### Calculated mean nearest-neighbour distance and density of crystals that contain copper

In this table you will find 9 crystals that contain copper. I computed their mean nearest-neighbour distance and density with PET-OMat-S, running UPET 0.3.1. I have included the mean atomic mass, but it was not calculated in the same sense as the other columns. It comes from the formula alone.

```json
[
  {"crystal": "Li4CuAsF3", "structure": "P6/mmm", "mean nearest-neighbour distance (Å)": 2.0130, "mean atomic mass (u)": 24.8, "density (g/cm³)": 3.12},
  {"crystal": "Ti2CuS4", "structure": "spinel", "mean nearest-neighbour distance (Å)": 2.3093, "mean atomic mass (u)": 41.1, "density (g/cm³)": 3.80},
  {"crystal": "TiNb2NiCu6", "structure": "P4mm", "mean nearest-neighbour distance (Å)": 2.5307, "mean atomic mass (u)": 67.4, "density (g/cm³)": 8.25},
  {"crystal": "NiCuRh", "structure": "Fmm2", "mean nearest-neighbour distance (Å)": 2.4797, "mean atomic mass (u)": 75.0, "density (g/cm³)": 9.87},
  {"crystal": "GaCu2Ag", "structure": "F-43m", "mean nearest-neighbour distance (Å)": 2.6448, "mean atomic mass (u)": 76.2, "density (g/cm³)": 8.88},
  {"crystal": "CuAg", "structure": "P4/nmm", "mean nearest-neighbour distance (Å)": 2.6076, "mean atomic mass (u)": 85.7, "density (g/cm³)": 9.61},
  {"crystal": "NiCu4Ag2Pt", "structure": "P4/mmm", "mean nearest-neighbour distance (Å)": 2.5920, "mean atomic mass (u)": 90.5, "density (g/cm³)": 11.06},
  {"crystal": "LaCuGe", "structure": "P6_3/mmc", "mean nearest-neighbour distance (Å)": 2.7452, "mean atomic mass (u)": 91.7, "density (g/cm³)": 6.91},
  {"crystal": "CdCuAgI4", "structure": "I-4", "mean nearest-neighbour distance (Å)": 2.6991, "mean atomic mass (u)": 113.1, "density (g/cm³)": 5.05}
]
```

Broadly, I see mean atomic mass and mean nearest-neighbour distance rising and falling together here, in the sense that a higher mean atomic mass tends to come with a larger mean nearest-neighbour distance. Not every pair fits. For NiCu4Ag2Pt and GaCu2Ag the mean atomic mass is 90.5 u and 76.2 u, the mean nearest-neighbour distance 2.5920 Å and 2.6448 Å, so NiCu4Ag2Pt has the smaller mean nearest-neighbour distance in spite of its higher mean atomic mass. The mean nearest-neighbour distance ranges from 2.0130 Å for Li4CuAsF3 up to 2.7452 Å for LaCuGe.